Using r2SCAN in GPAW 26.7.0, we obtained the effective hole mass and formation energy of 6 crystals that contain phosphorus. The table shows them.

```
crystal       structure  hole mass (mₑ)  formation energy (eV/atom)
Cu2AgPSe4         I-42m             0.2                     -0.1912
Al2In2SbAs2P         P1             0.4                     -0.4315
GaInP2            P-4m2             0.2                     -0.4217
Al6Sb2As3P           Pm             0.3                     -0.4885
Al3As2P            Imm2             0.3                     -0.6721
In7As2P5             C2             0.1                     -0.3881
```

- For formation energy, Cu2AgPSe4 stands at the top with -0.1912 eV/atom. Al3As2P stands at the bottom with -0.6721 eV/atom.
- The formation energy largely runs against the effective hole mass. Crystals with a larger effective hole mass mostly show a lower formation energy.
- Al2In2SbAs2P and Al3As2P go against this trend. The effective hole mass of Al2In2SbAs2P is larger (0.4 mₑ against 0.3 mₑ). Yet its formation energy is higher: -0.4315 eV/atom against -0.6721 eV/atom.